Here are 8 crystals that contain gallium. Their shear modulus, Poisson's ratio and bulk modulus were calculated with SevenNet-l3i5 in SevenNet 0.13.0.

| crystal | shear modulus (GPa) | Poisson's ratio | bulk modulus (GPa) |
|---|---|---|---|
| Ga4In2Sb4AsP (Pm) | 19.9 | 0.29 | 41.5 |
| Ga2In3Sb3As2 (Cm) | 17.4 | 0.32 | 42.1 |
| LiGa2CuSe4 (I-4) | 19.1 | 0.31 | 44.0 |
| GaInSbP (R3m) | 24.9 | 0.26 | 44.2 |
| Al3GaInAs5 (Cm) | 29.4 | 0.29 | 60.1 |
| ScGa2InS6 (P-3m1) | 21.6 | 0.37 | 74.4 |
| Al3Ga3AsP5 (Cm) | 39.1 | 0.28 | 77.4 |
| Al2GaB3N6 (P3m1) | 66.6 | 0.36 | 223.3 |

At 0.37, the Poisson's ratio of ScGa2InS6 is the highest here. The Poisson's ratio of GaInSbP, 0.26, is the lowest. There is no clear relation between the bulk modulus and the Poisson's ratio in this table.